### Maximum atomic spin moments across a set of crystals of three elements

The table lists 14 crystals of three elements together with their maximum atomic spin moments, as calculated with r2SCAN in GPAW. The crystal structures were relaxed beforehand with PBE. The mean atomic mass in the table follows from the formula alone, so no calculation was needed for it.

```
crystal            max. spin moment of an atom (μB)  mean atomic mass (u)
ScFeO3 (R32)                                    4.1                    30
LaCeBr6 (P-6)                                   1.0                    95
AlFeCo2 (Heusler)                               2.9                    50
Co3CuAg2 (P3m1)                                 2.1                    76
AlFeF5 (Immm)                                   3.6                    25
V3Zn8Ag (P4/mmm)                                1.9                    65
TiCrC2 (Fd-3m)                                  1.8                    31
MnGa2Se4 (I-42m)                                4.2                    73
ZnCo3F8 (P2/m)                                  2.7                    33
VSi5C6 (P3m1)                                   0.9                    22
TiNiF6 (Fm-3m)                                  1.8                    28
Cr2CN (P-3m1)                                   2.3                    33
TiFeO3 (R32)                                    3.7                    30
CrFe3O6 (R3)                                    4.0                    32
```

Knowing the maximum atomic spin moment of a crystal in this table tells us little about its mean atomic mass. The maximum atomic spin moment is largest for MnGa2Se4 and smallest for VSi5C6, with values of 4.2 μB and 0.9 μB. Splitting the table, we find a mean maximum atomic spin moment of 3.9 μB for the 3 crystals that contain oxygen and 2.3 μB for the others.